# Table of formation energy, elastic constant C33, elastic constant C44 and elastic constant C13 for crystals of space group R3m that contain nitrogen

Calculations with SevenNet-l3i5 in SevenNet were carried out for 10 crystals of space group R3m that contain nitrogen, and the resulting formation energy, elastic constant C33, elastic constant C44 and elastic constant C13 are collected in the table.

| crystal | formation energy (eV/atom) | C33 (GPa) | C44 (GPa) | C13 (GPa) |
|---|---|---|---|---|
| AlInSbN | 0.01 | 106 | 16.00 | 53 |
| AlIn4N5 | -0.16 | 253 | 44.06 | 81 |
| Ti2GaN | -1.22 | 279 | 53.88 | 104 |
| Ga3In2N5 | -0.21 | 299 | 54.16 | 82 |
| ZnGeN2 | -0.06 | 295 | 66.72 | 76 |
| Hf4CrCN4 | -1.32 | 283 | 68.24 | 170 |
| Al2GaB2N5 | -0.81 | 566 | 79.80 | 107 |
| Ti2NbCr2N5 | -1.05 | 321 | 80.84 | 220 |
| Zr2HfCrN4 | -1.34 | 240 | 88.45 | 152 |
| Ti4VCN4 | -1.44 | 450 | 131.35 | 209 |

In terms of formation energy, AlInSbN comes out on top with 0.01 eV/atom, and Ti4VCN4 at the bottom with -1.44 eV/atom. Elastic constant C13 and formation energy run roughly against each other: the crystals with a higher elastic constant C13 mostly have a lower formation energy. Exceptions exist, such as Ti2NbCr2N5 compared with Zr2HfCrN4. The elastic constant C13 of Ti2NbCr2N5 (220 GPa) is higher than that of Zr2HfCrN4 (152 GPa), but its formation energy (-1.05 eV/atom) is higher than -1.34 eV/atom. The 3 crystals that contain indium have a mean formation energy of -0.12 eV/atom. For the remaining crystals it is -1.03 eV/atom.